Calculations with SevenNet-l3i5 in SevenNet 0.13.0 supply the formation energy, Young's modulus, bulk modulus and elastic constant C13 of the 9 crystals of space group R3m shown below.

| crystal | formation energy (eV/atom) | Young's modulus (GPa) | bulk modulus (GPa) | C13 (GPa) |
|---|---|---|---|---|
| KGdSeO | -2.14 | 58 | 44.1 | 17.8 |
| Al2CO | -1.15 | 162 | 148.4 | 89.7 |
| MgZn3Se2S2 | -0.91 | 57 | 60.0 | 38.7 |
| Ga2CO | -0.50 | 152 | 131.2 | 62.8 |
| HfWSiC | -0.46 | 167 | 191.1 | 183.6 |
| Ti3NbCo8 | -0.32 | 170 | 184.1 | 134.0 |
| Ti3Co8Mo | -0.29 | 209 | 211.5 | 147.7 |
| In5As4P | -0.23 | 60 | 49.8 | 30.9 |
| In2CO | -0.18 | 113 | 98.5 | 52.3 |

The elastic constant C13 generally increases with the bulk modulus. Where the bulk modulus is higher, the elastic constant C13 is for the most part higher too. An exception is found in Ti3Co8Mo and HfWSiC. The bulk modulus of Ti3Co8Mo is higher (211.5 GPa against 191.1 GPa), but its elastic constant C13, at 147.7 GPa, is lower than that of HfWSiC, at 183.6 GPa.